## A table of minimum direct gap and effective hole mass for crystals of space group Imm2

This table holds calculated minimum direct gap and effective hole mass for 12 crystals of space group Imm2. The method is PBE, and the program is CP2K. Before these calculations, each structure was relaxed with r2SCAN. Unlike the other columns, the mean atomic mass needs no calculation. The formula gives it.

| crystal | minimum direct gap (eV) | mean atomic mass (u) | hole mass (mₑ) |
|---|---|---|---|
| MgSc2PbO6 | 0.68 | 41.74 | 1.1 |
| Al2GaSb3 | 0.90 | 81.49 | 0.1 |
| Al2GaAs3 | 1.41 | 58.08 | 0.2 |
| MgZn2Te3 | 1.50 | 89.64 | 0.3 |
| MgSc2SnO6 | 1.64 | 32.89 | 1.3 |
| SiGeSn2O8 | 1.75 | 38.84 | 1.4 |
| Al2GaP3 | 1.93 | 36.10 | 0.3 |
| Zr2SiGeO8 | 2.40 | 34.26 | 1.8 |
| Hf2SiGeO8 | 2.54 | 48.81 | 1.7 |
| CaGe6N8 | 3.26 | 39.19 | 1.5 |
| SrGe6N8 | 3.28 | 42.36 | 1.3 |
| SrSi6N8 | 3.67 | 24.55 | 1.5 |

In this set, SrSi6N8 has the largest minimum direct gap: 3.67 eV. MgSc2PbO6 lies at the other end, with 0.68 eV. The effective hole mass and the minimum direct gap tend to rise together in this table. A crystal with a larger effective hole mass will most often have a larger minimum direct gap. A few may break the pattern. Not every pair follows the trend. For Zr2SiGeO8 the effective hole mass is 1.8 mₑ and the minimum direct gap is 2.40 eV. For SrGe6N8 they are 1.3 mₑ and 3.28 eV. So Zr2SiGeO8 has the larger effective hole mass, but its minimum direct gap is smaller. Take the series Al2GaP3 1.93 eV, Al2GaAs3 1.41 eV, Al2GaSb3 0.90 eV. One element is swapped for the next one down its group. Each swap lowers the minimum direct gap.